**Lattice parameter a and density of crystals of space group Pm-3n that contain silicon: calculated values**

Below are 10 crystals of space group Pm-3n that contain silicon. Their lattice parameter a and density were computed at the PBE level with VASP 6.6.1. The mean atomic mass is not a calculated result. It follows directly from the chemical formula.

```
crystal	a (Å)	density (g/cm³)	mean atomic mass (u)
SiSe3	5.44	5.473	66.2
MoSi3	4.82	5.347	45.1
Mo3Si	4.91	8.874	79.0
SiC	5.36	2.595	20.0
TaSi3	4.94	7.320	66.3
SiAs3	5.32	5.589	63.2
Si	4.91	3.151	28.1
Si3Sn	5.32	4.479	50.7
Si3Ge	5.06	4.013	39.2
Si3B	4.66	3.127	23.8
```

Plotting the mean atomic mass against the lattice parameter a would give a scattered picture. In this table the two show no clear connection. Look at the column for the lattice parameter a. Its largest entry, 5.44 Å, is that of SiSe3. Its smallest entry, 4.66 Å, is that of Si3B.

We expect the densities to be slightly low. The reason is that PBE usually gives volumes slightly larger than measured.